Calculations with SevenNet-0, run in SevenNet, gave the formation energy and mean nearest-neighbour distance of 10 crystals that contain sodium, which are listed in the table.

```
crystal            structure  formation energy (eV/atom)  mean nearest-neighbour distance (Å)
Na2Zn                 I4/mcm                       0.023                                2.994
NaPt4Sb2                R-3m                      −0.353                                2.742
Na2MnZnP2              P-4m2                      −0.386                                2.644
KNaO            half-Heusler                      −1.073                                2.638
BaNaHfBiO6          P4_2/mmc                      −2.256                                2.254
KNaNb2O6              P4/mmm                      −2.446                                2.182
NaTiO2                   R3m                      −2.459                                2.149
Na2Li2Ta3NbO12            R3                      −2.641                                1.994
NaLiTa2O6               Amm2                      −2.660                                1.995
NaLaZr2O6                 Cm                      −3.128                                2.147
```

Na2Zn gave the largest mean nearest-neighbour distance of all the crystals listed (2.994 Å), and Na2Li2Ta3NbO12 gave the smallest mean nearest-neighbour distance (1.994 Å). Crystals with a larger mean nearest-neighbour distance mostly had a higher formation energy as well. NaLaZr2O6 did not follow this tendency. Its mean nearest-neighbour distance was larger than that of Na2Li2Ta3NbO12 (2.147 Å against 1.994 Å), yet its formation energy was lower, at −3.128 eV/atom against −2.641 eV/atom.